Calculated Debye temperature, longitudinal speed of sound, bulk modulus and mean nearest-neighbour distance for crystals that contain antimony

The 12 crystals that contain antimony in this table are compared by Debye temperature, longitudinal speed of sound, bulk modulus and mean nearest-neighbour distance. The calculations used PET-MAD-S 1.6 and were run in UPET. A calculated result does not establish that a crystal can be made, and some of the crystals considered here exist only on paper.

```json
[
  {"crystal": "AlGa3Bi2SbP", "structure": "Cm", "elastic Debye temperature (K)": 244.30, "longitudinal speed of sound (km/s)": 3.88, "bulk modulus (GPa)": 50, "mean nearest-neighbour distance (Å)": 2.527},
  {"crystal": "BaZnPdSb2", "structure": "P4/nmm", "elastic Debye temperature (K)": 210.55, "longitudinal speed of sound (km/s)": 3.57, "bulk modulus (GPa)": 59, "mean nearest-neighbour distance (Å)": 2.918},
  {"crystal": "GaIn3Sb3P", "structure": "Pmm2", "elastic Debye temperature (K)": 222.33, "longitudinal speed of sound (km/s)": 3.84, "bulk modulus (GPa)": 48, "mean nearest-neighbour distance (Å)": 2.686},
  {"crystal": "MgSn2Sb2", "structure": "R-3m", "elastic Debye temperature (K)": 215.28, "longitudinal speed of sound (km/s)": 3.52, "bulk modulus (GPa)": 42, "mean nearest-neighbour distance (Å)": 2.970},
  {"crystal": "Ga2CuSbS2", "structure": "I-4m2", "elastic Debye temperature (K)": 304.37, "longitudinal speed of sound (km/s)": 4.69, "bulk modulus (GPa)": 65, "mean nearest-neighbour distance (Å)": 2.387},
  {"crystal": "Ge3Sb4", "structure": "P6_3/m", "elastic Debye temperature (K)": 141.95, "longitudinal speed of sound (km/s)": 2.89, "bulk modulus (GPa)": 29, "mean nearest-neighbour distance (Å)": 2.698},
  {"crystal": "AlGaInSb2P", "structure": "C222_1", "elastic Debye temperature (K)": 270.70, "longitudinal speed of sound (km/s)": 4.40, "bulk modulus (GPa)": 54, "mean nearest-neighbour distance (Å)": 2.566},
  {"crystal": "Al3GaSb4", "structure": "Pm", "elastic Debye temperature (K)": 268.07, "longitudinal speed of sound (km/s)": 4.43, "bulk modulus (GPa)": 51, "mean nearest-neighbour distance (Å)": 2.670},
  {"crystal": "ZnCdSn2Sb4", "structure": "I-4", "elastic Debye temperature (K)": 197.74, "longitudinal speed of sound (km/s)": 3.52, "bulk modulus (GPa)": 42, "mean nearest-neighbour distance (Å)": 2.718},
  {"crystal": "AlGa3InSb5", "structure": "R3m", "elastic Debye temperature (K)": 234.57, "longitudinal speed of sound (km/s)": 3.92, "bulk modulus (GPa)": 47, "mean nearest-neighbour distance (Å)": 2.674},
  {"crystal": "Cu3SbS4", "structure": "P1", "elastic Debye temperature (K)": 234.09, "longitudinal speed of sound (km/s)": 4.11, "bulk modulus (GPa)": 59, "mean nearest-neighbour distance (Å)": 2.290},
  {"crystal": "LuSbPNF2", "structure": "Pm", "elastic Debye temperature (K)": 224.39, "longitudinal speed of sound (km/s)": 3.79, "bulk modulus (GPa)": 60, "mean nearest-neighbour distance (Å)": 2.142}
]
```

Of the crystals listed, Ga2CuSbS2 has the highest longitudinal speed of sound, 4.69 km/s, and Ge3Sb4 has the lowest, 2.89 km/s. Crystals with a higher longitudinal speed of sound tend to have a higher Debye temperature. Compare Cu3SbS4 (longitudinal speed of sound 4.11 km/s, Debye temperature 234.09 K) with AlGa3Bi2SbP (longitudinal speed of sound 3.88 km/s, Debye temperature 244.30 K). The longitudinal speed of sound is higher for Cu3SbS4, but the Debye temperature is lower, contrary to the tendency. The mean longitudinal speed of sound is 4.19 km/s for the 6 crystals that contain gallium and 3.57 km/s for all others.